The table below lists the transverse speed of sound, elastic constant C33, Poisson's ratio and Young's modulus of 14 crystals that contain niobium, all calculated with PET-OMat-S in UPET 0.3.1.

| crystal | structure | transverse speed of sound (km/s) | C33 (GPa) | Poisson's ratio | Young's modulus (GPa) |
|---|---|---|---|---|---|
| Sr2TiNbO6 | P4/mmm | 4.16 | 313.9 | 0.27 | 231.41 |
| Hf2Nb2N3 | R3m | 2.98 | 374.7 | 0.31 | 250.78 |
| NbAl2Co | I-4m2 | 2.63 | 172.1 | 0.37 | 110.88 |
| NbCoSi | P-62m | 3.53 | 258.5 | 0.30 | 237.71 |
| TiNbAsC | R3m | 3.38 | 254.3 | 0.31 | 200.06 |
| TaNbCN | R-3m | 3.52 | 482.2 | 0.30 | 355.96 |
| TiTaNb2N4 | P4/mmm | 3.26 | 587.2 | 0.35 | 263.07 |
| Zr2NbCN2 | P-3m1 | 4.54 | 400.7 | 0.25 | 372.57 |
| Ta2NbN3 | P-6 | 3.85 | 622.8 | 0.26 | 440.23 |
| ZrNb2Mo3N6 | P3m1 | 2.81 | 376.8 | 0.39 | 180.46 |
| Nb3CN | R3m | 3.49 | 357.3 | 0.33 | 250.76 |
| Nb3VWC5 | R3m | 4.30 | 473.8 | 0.27 | 413.41 |
| TaNbC2 | P4/mmm | 3.91 | 619.3 | 0.27 | 423.31 |
| Nb3WMo2C3 | P3m1 | 3.49 | 418.3 | 0.29 | 298.64 |

Of all the crystals in the table, ZrNb2Mo3N6 has the highest Poisson's ratio, at 0.39, and Zr2NbCN2 has the lowest, at 0.25. Crystals with a higher transverse speed of sound tend to have a lower Poisson's ratio. The tendency does not hold everywhere. Compared with Ta2NbN3, Sr2TiNbO6 has a higher transverse speed of sound (4.16 km/s against 3.85 km/s) but a higher Poisson's ratio (0.27 against 0.26).

These results say nothing about whether each crystal can be made in practice, and some of the crystals exist only as calculated structures.